Exercise: comparing change in volume per atom and distance to the site's neighbours across point defects in crystals that contain oxygen

The table below lists the change in volume per atom and distance to the site's neighbours of 15 point defects in crystals that contain oxygen, all calculated with PET-OMat-S in UPET 0.3.1.

```
crystal	crystal structure	defect	change in volume (%)	mean distance to neighbours (Å)
SnPb2O4	P4_2/mbc	Al-doped, cell of 28 atoms	-3.6	1.984
GeSnO4	P-42_1m	Al-doped, cell of 24 atoms	-3.4	1.952
Rh2O3	R-3c	16.7% N	-0.6	2.003
WO3	P6/mmm	16.7% Pt	-0.5	1.951
La3FeO6	Cmc2_1	4.17% N	0.2	1.816
Mg3ZnO4	Pm-3m	3.12% N	0.4	2.091
AlGaO3	Cm	Ge-doped, cell of 30 atoms	0.5	1.967
CeO2	fluorite	6.25% N	0.6	2.378
MgZn3O4	Amm2	Ga-doped, cell of 32 atoms	0.8	1.910
MgZnO2	C2/m	Ga-doped, cell of 36 atoms	1.2	2.075
VMnB2O6	R-3	In-doped, cell of 40 atoms	1.8	2.167
ZnO	wurtzite	Cl-doped, cell of 36 atoms	3.6	2.425
Sc3GaO6	R-3	Pb-doped, cell of 40 atoms	3.7	2.305
Ba3SiO5	I4/mcm	Se-doped, cell of 36 atoms	6.0	2.256
LuAlO3	R32	16.7% P	20.9	2.770
```

As a rule, the change in volume per atom and the distance to the site's neighbours rise together here, although the rule need not hold for every pair. A case that runs against it is Ga-doped MgZn3O4, whose change in volume per atom of 0.8 % exceeds the -0.6 % of Rh2O3 with 16.7% N, while its distance to the site's neighbours of 1.910 Å is smaller than the value for Rh2O3 with 16.7% N, 2.003 Å. The largest change in volume per atom in the table is that of LuAlO3 with 16.7% P, at 20.9 %. At the other end stands Al-doped SnPb2O4, with -3.6 %.